## Computed work function, density of states near the Fermi level and maximum atomic spin moment: films that contain iron

For 20 films that contain iron, work function, density of states near the Fermi level and maximum atomic spin moment were calculated with PBE in SIESTA and are tabulated below. These calculations use structures relaxed with PBEsol.

| crystal | crystal structure | film | work function (eV) | DOS within 0.2 eV of the Fermi level (states/eV per atom) | max. spin moment of an atom (μB) |
|---|---|---|---|---|---|
| FeSb(10-10) | NiAs type | 10.3 Å | 4.39 | 1.207 | 1.9 |
| MnFe2(001) | Fmmm | 5.9 Å | 4.59 | 1.318 | 2.3 |
| KFe2As2(101) | I4/mmm | 7.1 Å | 3.65 | 0.771 | 2.3 |
| Fe3Ge(111) | Cu3Au type | 4.1 Å | 4.52 | 1.042 | 2.4 |
| AlFe2Co(110) | P4/mmm | 5.7 Å | 4.43 | 1.040 | 2.5 |
| FeCoB(110) | Fmmm | 3.6 Å | 4.16 | 0.774 | 2.7 |
| FeCo4(100) | C2/m | 3.6 Å | 4.22 | 1.107 | 2.7 |
| FeCo2Ni2(100) | C2/m | 7.1 Å | 4.23 | 1.155 | 2.7 |
| Fe5Ni(010) | Cmmm | 5.9 Å | 4.66 | 0.897 | 2.8 |
| AlFeCo2(110) | Heusler | 8.0 Å | 4.54 | 0.722 | 2.8 |
| FeNi(101) | P4/mmm | 10.1 Å | 4.75 | 0.833 | 2.8 |
| FeCo(110) | CsCl type | 7.9 Å | 4.57 | 0.637 | 2.9 |
| FeNi3(100) | Pmmn | 8.0 Å | 4.74 | 1.021 | 3.0 |
| Fe3Pd(110) | Fm-3m | 8.3 Å | 4.46 | 0.895 | 3.0 |
| Fe3Co2Ni(100) | Cmmm | 3.8 Å | 4.41 | 0.880 | 3.0 |
| FePt(101) | P4/mmm | 13.1 Å | 4.92 | 0.770 | 3.1 |
| Fe2CoPd(110) | P4/mmm | 5.7 Å | 4.48 | 0.641 | 3.1 |
| FePd(11-20) | R-3m | 6.7 Å | 4.15 | 0.903 | 3.1 |
| Fe2O3(0001) | R-3c | 6.6 Å | 3.88 | 0.779 | 3.6 |
| MnFeNi2(100) | I-4m2 | 3.5 Å | 3.92 | 1.152 | 4.1 |

No clear link between the density of states near the Fermi level and the work function appears here.